### Crystals that contain oxygen, effective electron mass, mean nearest-neighbour distance, minimum direct gap and density

Table of effective electron mass, mean nearest-neighbour distance, minimum direct gap and density for 14 crystals that contain oxygen. The calculations were done in VASP 6.6.1 with r2SCAN.

\begin{tabular}{lrrrr}
\hline
crystal & electron mass (mₑ) & mean nearest-neighbour distance (Å) & minimum direct gap (eV) & density (g/cm³) \\
\hline
CaHfO3 (P6\_3/mmc) & 0.577 & 2.1225 & 4.32 & 6.3 \\
La2LuAl3O9 (Cmmm) & 0.526 & 2.0148 & 4.15 & 7.2 \\
GeCO4 (F-43m) & 0.543 & 1.4279 & 3.95 & 2.7 \\
ScOF (P2\_1/c) & 2.586 & 2.0938 & 5.15 & 3.8 \\
Sr3As2O8 (R-3m) & 0.423 & 1.8739 & 4.96 & 4.9 \\
SrCaC2O6 (Pmc2\_1) & 1.018 & 1.5236 & 5.50 & 3.3 \\
Ba2TiPbO6 (Pmm2) & 0.288 & 2.1517 & 1.12 & 7.2 \\
Ba3Zr2HfO9 (P4/mmm) & 0.522 & 2.2641 & 4.00 & 6.9 \\
ZrGe2O6 (Immm) & 0.283 & 1.9352 & 1.48 & 6.1 \\
LuAgO2 (R-3m) & 0.521 & 2.1072 & 3.33 & 8.3 \\
ZrZnO3 (I4/mcm) & 0.280 & 2.1032 & 1.10 & 5.5 \\
BaSr2Zr3O9 (P-3m1) & 0.514 & 2.2462 & 4.03 & 5.6 \\
YCuO2 (R-3m) & 0.684 & 1.9331 & 2.99 & 5.0 \\
LiIO4 (I4\_1/a) & 0.520 & 1.8372 & 2.50 & 4.5 \\
\hline
\end{tabular}

The mean nearest-neighbour distance of Ba3Zr2HfO9 is largest in the table at 2.2641 Å, while that of GeCO4 is smallest at 1.4279 Å. On the whole, crystals with a higher density also have a larger mean nearest-neighbour distance, though not every pair follows this.

Compare La2LuAl3O9 with BaSr2Zr3O9: density is 7.2 g/cm³ and 5.6 g/cm³, mean nearest-neighbour distance is 2.0148 Å and 2.2462 Å. So La2LuAl3O9 has the higher density but the smaller mean nearest-neighbour distance. LuAgO2 and Ba3Zr2HfO9 are another exception: LuAgO2 has the higher density (8.3 g/cm³ against 6.9 g/cm³), yet its mean nearest-neighbour distance is smaller than that of Ba3Zr2HfO9 (2.1072 Å against 2.2641 Å).

Keep in mind that these calculations say nothing about whether every crystal here can actually be made. Some exist only on paper.